**Computed minimum direct gaps, crystals of space group Cmcm**

The table below lists the minimum direct gaps of 15 crystals of space group Cmcm, which I calculated with LDA in GPAW. The structures were relaxed beforehand with rev-vdW-DF2, not with the method used here. The mean atomic mass needs no calculation beyond the formula itself.

```
crystal	minimum direct gap (eV)	mean atomic mass (u)
Ge2SbSe2I3	0.82	101
AlB2P3	0.77	24
Pb3SO6	2.61	75
ZrH4	1.39	19
AlIn2N3	0.57	50
YGaBN3	0.58	35
GeS	0.83	52
Sn3SO6	2.50	48
AgBiSCl2	0.94	84
AlGaBN3	2.38	25
AlInBN3	1.20	32
GeSe	0.63	76
AgBiTeCl2	1.50	103
GeTe	0.63	100
AlGa2N3	1.79	35
```

Set side by side, the mean atomic masses and minimum direct gaps of these crystals show no clear pattern. Similar mean atomic mass does not mean similar minimum direct gap here: Pb3SO6 (75 u, 2.61 eV) and GeSe (76 u, 0.63 eV).